Below you will find 8 lithium-doped crystals, together with their distance to the site's neighbours and maximum gap near the Fermi level. These numbers were calculated using GPAW 26.7.0 and PBEsol.

| crystal | crystal structure | defect | mean distance to neighbours (Å) | max. gap near the Fermi level (eV) |
|---|---|---|---|---|
| NaGaH4 | Cmcm | Li-doped, cell of 36 atoms | 2.290 | 4.279 |
| ZnCd2Se3 | P3m1 | Li-doped, cell of 36 atoms | 2.574 | 0.725 |
| ZnGaInTe4 | I-4 | Li-doped, cell of 35 atoms | 2.734 | 0.975 |
| Cd4SeS3 | P-43m | Li-doped, cell of 32 atoms | 2.444 | 1.035 |
| SiS2 | I-42d | Li-doped, cell of 24 atoms | 2.521 | 1.271 |
| Zn2HgTe2Se | I-4m2 | Li-doped, cell of 30 atoms | 2.646 | 0.521 |
| NaH | rock salt | Li-doped, cell of 32 atoms | 2.253 | 3.500 |
| ZnSe | P6_3mc | Li-doped, cell of 36 atoms | 2.465 | 1.266 |

In most cases, a crystal whose distance to the site's neighbours is larger has a smaller maximum gap near the Fermi level. Compared with Li-doped Cd4SeS3, Li-doped SiS2 has the larger distance to the site's neighbours (2.521 Å against 2.444 Å), yet its maximum gap near the Fermi level of 1.271 eV is larger than the 1.035 eV of Li-doped Cd4SeS3. The distance to the site's neighbours ranges from 2.253 Å for Li-doped NaH up to 2.734 Å for Li-doped ZnGaInTe4.